### Calculated effective electron mass and maximum zone-centre phonon frequency without LO shift of crystals that contain indium

Below are the effective electron mass and maximum zone-centre phonon frequency without LO shift of 6 crystals that contain indium. These were computed, not measured. We used optB88-vdW as run in SIESTA.

\begin{tabular}{lrr}
\hline
crystal & electron mass (mₑ) & max. phonon at Γ, no LO shift (cm⁻¹) \\
\hline
InBN2 (R3m) & 0.16 & 1133.9 \\
Y2InN3 (P-3m1) & 0.42 & 552.1 \\
GaInS2 (P-6m2) & 0.14 & 332.1 \\
Ga3InSe2S2 (P3m1) & 0.11 & 317.4 \\
GaInS2 (R3m) & 0.13 & 314.8 \\
In2SeS (R3m) & 0.08 & 256.7 \\
\hline
\end{tabular}

The highest maximum zone-centre phonon frequency without LO shift belonged to InBN2. It came to 1133.9 cm⁻¹. The lowest belonged to In2SeS, at 256.7 cm⁻¹. Effective electron mass and maximum zone-centre phonon frequency without LO shift tended to rise together. A larger effective electron mass usually came with a higher maximum zone-centre phonon frequency without LO shift. An exception appeared with Y2InN3. Its effective electron mass of 0.42 mₑ exceeded the 0.16 mₑ of InBN2. Its maximum zone-centre phonon frequency without LO shift of 552.1 cm⁻¹ was nonetheless lower than that of InBN2, which was 1133.9 cm⁻¹. The 3 crystals that contain gallium had a mean maximum zone-centre phonon frequency without LO shift of 321.4 cm⁻¹. The others averaged 647.6 cm⁻¹.